Here you'll find 9 films that contain rhodium. For each, the density of states near the Fermi level and work function were calculated with PBEsol in VASP.

| crystal | crystal structure | film | DOS within 0.2 eV of the Fermi level (states/eV per atom) | work function (eV) |
|---|---|---|---|---|
| LaRhSi3(100) | I4mm | 12.7 Å | 0.4 | 3.95 |
| CeRh2P2(100) | P4/nmm | 8.2 Å | 1.2 | 4.01 |
| Rh3Si2(0001) | – | 10 Å, Rh at the surface | 0.5 | 4.64 |
| MnRh2Sn(110) | Heusler | 4.4 Å | 0.7 | 4.65 |
| RhRu(11-20) | WC type | 4.0 Å | 2.2 | 4.67 |
| Pd2RhIr(010) | C2/m | 4.1 Å | 1.9 | 4.84 |
| Co2Rh(10-10) | P-3m1 | 6.7 Å | 1.3 | 4.96 |
| Al3Rh2Ir(001) | C2/m | 19.0 Å | 0.3 | 4.99 |
| Al2RhIr(110) | P4/mmm | 10.5 Å | 0.4 | 5.05 |

At 5.05 eV, the work function of Al2RhIr(110) is the largest work function here. The smallest work function is that of LaRhSi3(100), at 3.95 eV. In this table, the work function and the density of states near the Fermi level don't seem to be related in any clear way. MnRh2Sn(110) and RhRu(11-20) nearly match in work function (4.65 eV and 4.67 eV), while their values of density of states near the Fermi level, 0.7 states/eV per atom and 2.2 states/eV per atom, are clearly apart.